# Calculated mean nearest-neighbour distance and density for crystals of space group R-3

For 10 crystals of space group R-3, the table gives the mean nearest-neighbour distance and density as calculated with PET-OMat-S in UPET 0.3.1. One column is not a calculated result: the mean atomic mass, which is fixed by the formula.

| crystal | mean nearest-neighbour distance (Å) | density (g/cm³) | mean atomic mass (u) |
|---|---|---|---|
| TiVO3 | 1.943 | 4.425 | 29.4 |
| YAlO3 | 1.983 | 4.730 | 32.8 |
| TiGaO3 | 1.962 | 5.230 | 33.1 |
| NaSbO3 | 2.080 | 4.708 | 38.5 |
| Ba2Zr2Ti3O12 | 2.017 | 5.237 | 41.7 |
| Sr6Li2SbAsO12 | 2.116 | 5.003 | 42.2 |
| Al10CoW | 2.693 | 4.686 | 42.7 |
| GaInO3 | 2.013 | 6.644 | 46.5 |
| AgSbO3 | 2.101 | 6.399 | 55.5 |
| TlMo6Se8 | 2.579 | 6.916 | 94.1 |

Looking at the mean nearest-neighbour distance column, the largest value belongs to Al10CoW (2.693 Å) and the smallest to TiVO3 (1.943 Å). On the whole, the mean atomic mass is higher where the mean nearest-neighbour distance is larger. Against this tendency, NaSbO3 has a larger mean nearest-neighbour distance than GaInO3 (2.080 Å against 2.013 Å) and still a lower mean atomic mass (38.5 u against 46.5 u).